The table lists 18 films with (001) faces together with their work function and surface energy. All values were calculated with PBE in Quantum ESPRESSO 7.5.

```
crystal	crystal structure	film	work function (eV)	surface energy (J/m²)
TiNbN2(001)	I4_1/amd	8.7 Å	2.920	1.2
SrAg2Hg(001)	Cmcm	15.1 Å	3.674	0.6
ZrNi(001)	Cmcm	6.1 Å	3.820	1.9
Ga2Ni3Sb2(001)	C2/m	10.3 Å	4.111	0.6
In2B(001)	Pnnm	9.5 Å	4.117	0.7
MoSiGe(001)	Cmcm	7.0 Å	4.226	1.8
LiO2(001)	Pnnm	3.9 Å	4.232	0.3
W2MoSi6(001)	C222	19.9 Å	4.245	2.0
PtRuSiGe(001)	P2_1	4.9 Å	4.397	1.0
Pd2SiGe(001)	P2_1/m	12.6 Å	4.475	1.1
Fe2SiGe(001)	P2_1	13.8 Å	4.543	1.8
NiPd(001)	Pmmn	10.8 Å	4.638	1.6
GaW4S8(001)	F-43m	14.7 Å	4.643	0.4
Ni3Pd2(001)	Immm	13.5 Å	4.644	1.6
NiRuSiGe(001)	P2_1	9.5 Å	4.660	1.5
CoPd(001)	Fd-3m	3.8 Å	4.800	1.7
Co3Ir2(001)	Immm	6.5 Å	4.929	2.7
CuAu4(001)	C2/m	11.7 Å	5.039	0.8
```

For the work function, the two ends of the range are CuAu4(001) and TiNbN2(001). CuAu4(001) sits at the top with 5.039 eV, and TiNbN2(001) sits at the bottom with 2.920 eV. The surface energy and the work function show no clear relation in this table.